I ran PBE0@PBE calculations in GPAW for 11 films with (11-20) faces that contain tellurium, and the table gives the resulting electron affinity, ionisation energy and minimum direct gap. The structures were not relaxed in these runs, as that had already been done with PBEsol.

```
crystal            crystal structure                     film  electron affinity (eV)  ionisation energy (eV)  minimum direct gap (eV)
MgZnTe2(11-20)                   R3m                    4.4 Å                     2.4                     6.6                     4.13
NaSbTe2(11-20)                  R-3m                    4.4 Å                     2.5                     5.2                     2.75
MgCdTe2(11-20)                  P3m1                    6.9 Å                     2.8                     6.4                     3.64
Zn4TeS3(11-20)                  P3m1                    9.8 Å                     2.9                     6.2                     3.30
Zn2TeS(11-20)                    R3m                    8.1 Å                     2.9                     6.4                     3.52
Cd2TeSe(11-20)                  P3m1                    4.4 Å                     2.9                     6.6                     3.65
ZnCdTe2(11-20)                   R3m                    8.8 Å                     3.0                     6.1                     3.10
CaPbTe2(11-20)                  R-3m                    6.8 Å                     3.2                     4.8                     1.61
TlBiTeSe(11-20)                  R3m                    8.7 Å                     3.3                     5.2                     2.18
Zn3Hg2TeS4(11-20)                  –   8 Å, Te at the surface                     3.4                     6.5                     3.08
GeTe(11-20)                        –  10 Å, Ge at the surface                     3.7                     5.2                     1.52
```

There was a general tendency for a larger minimum direct gap to go with a higher ionisation energy. This did not hold for Zn4TeS3(11-20) compared with Zn3Hg2TeS4(11-20). With a larger minimum direct gap of 3.30 eV against 3.08 eV, Zn4TeS3(11-20) still had a lower ionisation energy, 6.2 eV against 6.5 eV.